# Calculated surface energy, minimum direct gap and electron affinity of films with (10-10) faces

We computed the surface energy, minimum direct gap and electron affinity of 10 films with (10-10) faces at the PBEsol level in GPAW 26.7.0, and the table gathers the values.

```
crystal,crystal structure,film,surface energy (J/m²),minimum direct gap (eV),electron affinity (eV)
NaLi2H3(10-10),P-3m1,7.9 Å,0.761,2.71,1.4
AlN(10-10),wurtzite,16.2 Å,2.315,2.87,3.0
PbSnS2(10-10),R-3m,4.8 Å,0.284,0.88,4.1
MgSe(10-10),wurtzite,18.3 Å,0.468,2.51,3.7
BN(10-10),wurtzite,13.2 Å,2.295,4.59,2.7
LuF3(10-10),P-3m1,6.7 Å,0.314,6.57,2.1
ScInN2(10-10),R-3m,3.7 Å,1.791,0.40,4.0
GaAs(10-10),wurtzite,10.4 Å,0.585,0.99,4.0
K2GeF6(10-10),P-3m1,19.5 Å,0.200,6.00,1.4
CdHgS2(10-10),P6_3mc,7.2 Å,0.436,0.82,4.9
```

The electron affinity and the minimum direct gap largely run against each other here: a larger electron affinity usually comes with a smaller minimum direct gap. One departure concerns BN(10-10) and NaLi2H3(10-10). With 2.7 eV, BN(10-10) has a larger electron affinity than NaLi2H3(10-10) with 1.4 eV, but its minimum direct gap is larger: 4.59 eV compared with 2.71 eV.